# Band gap and effective electron mass computed for crystals that contain lanthanum

The table lists the band gap and effective electron mass of 10 crystals that contain lanthanum, calculated with PBEsol in FLEUR MaX-R8.1. Structure relaxation was done separately, with PBE, before these runs.

```
crystal                    band gap (eV)  electron mass (mₑ)
LaLuAl2O6 (P-3m1)                   3.14                0.38
Na2LaLuO4 (I-4m2)                   3.23                0.40
LaAlO3 (cubic perovskite)           3.38                0.56
KLaTi2O6 (Fm-3m)                    1.71                0.56
LaLuAl2O6 (I-42m)                   3.77                0.73
LaY2ScO6 (R3)                       4.21                0.79
La2Se2S (P-6m2)                     1.22                0.91
LaLuAl2O6 (R32)                     4.82                1.63
La2CrAlO6 (R-3)                     1.66                1.74
LaScAl2O6 (R32)                     3.74                2.09
```

The effective electron mass is largest for LaScAl2O6, at 2.09 mₑ, and smallest for LaLuAl2O6 (P-3m1), at 0.38 mₑ. Sorting the rows by effective electron mass leaves the band gap without any recognisable pattern.